For 13 crystals that contain gallium, minimum direct gaps were calculated with HSE06+D3(BJ) using VASP 6.6.1 and are tabulated below. Structures were relaxed beforehand with r2SCAN. The formula alone gives the mean atomic mass. It is not a calculated result.

```
crystal     structure  minimum direct gap (eV)  mean atomic mass (u)
GaIn2Sb2As       Imm2                     0.16                 103.0
AlGa2As2N          Pm                     0.23                  55.0
Ga5InSb5As         Cm                     0.55                  95.6
Ga3In2As5         R3m                     0.59                  81.3
Al2GaSbAs2       P3m1                     0.79                  65.9
Ga3In2As4P        R3m                     0.80                  76.9
Ga3PN2             R3                     1.13                  44.7
GaIn5P6          P3m1                     1.27                  69.1
Ga4As3P         P-43m                     1.76                  66.8
AgGaS2          P-4m2                     1.85                  60.4
Al2GaIn2P5        R3m                     2.02                  50.8
Al2GaAs2P        P3m1                     2.28                  50.8
GaInO3       P6_3/mmc                     3.47                  46.5
```

The largest minimum direct gap belongs to GaInO3, at 3.47 eV. The smallest minimum direct gap belongs to GaIn2Sb2As, at 0.16 eV. A larger minimum direct gap tends to go with a lower mean atomic mass, with some exceptions. Compared with AlGa2As2N, Ga3In2As4P has the larger minimum direct gap (0.80 eV against 0.23 eV), yet its mean atomic mass of 76.9 u is higher than the 55.0 u of AlGa2As2N. AgGaS2 and Ga3PN2 also depart from the tendency: the minimum direct gap of AgGaS2 is larger (1.85 eV against 1.13 eV), but its mean atomic mass is higher (60.4 u against 44.7 u). Mean minimum direct gap: 0.90 eV for the 8 crystals that contain arsenic, 1.95 eV for the rest.